# Computed volume per atom, minimum direct gap and density, crystals that contain tantalum

This table holds volume per atom, minimum direct gap and density of 16 crystals that contain tantalum, all worked out by calculation in VASP with AM05.

```
crystal           structure  volume per atom (Å³)  minimum direct gap (eV)  density (g/cm³)
Ta3VSe10               Amm2                  31.8                     0.26              5.2
Ta2MoO8                Cmm2                  13.8                     1.61              6.4
Ba2TaBiO6              Pmm2                  17.8                     2.32              7.1
Ba2TaBiO6              C2/m                  15.6                     2.48              8.1
LiTaO3                 R-3c                  10.7                     3.28              7.3
TaAgO3     cubic perovskite                  12.4                     2.16              9.0
LiTaO3     cubic perovskite                  12.2                     3.05              6.4
TaAlGe2O6             Fm-3m                  11.2                     2.03              6.7
LuTaO4                P-4m2                  10.9                     2.84             10.7
LaTaO4                P-4m2                  12.3                     2.57              8.6
Ta3VS10                Amm2                  27.6                     0.36              3.9
Ta2Pb2O7              Fd-3m                  13.9                     1.64              9.6
Ba2TaBiO6             Fm-3m                  15.8                     2.54              8.0
Sr2TaInO6             Fm-3m                  13.7                     4.26              6.9
ScTaPb2O6             Fm-3m                  13.3                     2.57              9.2
Ta3VO10                Amm2                  16.5                     1.90              5.4
```

Crystals with a larger volume per atom mostly have a smaller minimum direct gap. Not every pair follows the tendency. Ba2TaBiO6 (Pmm2) has a larger volume per atom than Ta2MoO8 (17.8 Å³ and 13.8 Å³), but its minimum direct gap is larger (2.32 eV and 1.61 eV). Along Ta3VO10 16.5 Å³, Ta3VS10 27.6 Å³, Ta3VSe10 31.8 Å³ only one element changes, moving down its group. Each step raises the volume per atom.